Listed below are the calculated net spin moments per atom of 7 crystals that contain zirconium. The calculations were done with revPBE in SIESTA. The geometries entering these calculations come from a prior relaxation with PBE. The column with the mean atomic mass contains no calculated values. These follow from the formula of each crystal.

| crystal | net moment per atom (μB) | mean atomic mass (u) |
|---|---|---|
| ZrHfCr2N4 (P2/m) | 0.5 | 53.72 |
| ZrTi2NbO8 (C222) | 0.0 | 33.99 |
| ZrCu (CsCl type) | 0.0 | 77.39 |
| ZrCr3N4 (Cmmm) | 1.0 | 37.91 |
| ZrTi2VO8 (Cmm2) | 0.1 | 30.49 |
| Zr6MnTe2 (P-62m) | 0.2 | 95.28 |
| ZrTi2MoO8 (C222) | 0.2 | 34.24 |

The mean atomic mass does not follow the net spin moment per atom in any obvious way here. For the 3 crystals that contain oxygen, the mean net spin moment per atom comes to 0.1 μB. The other crystals give a mean of 0.4 μB.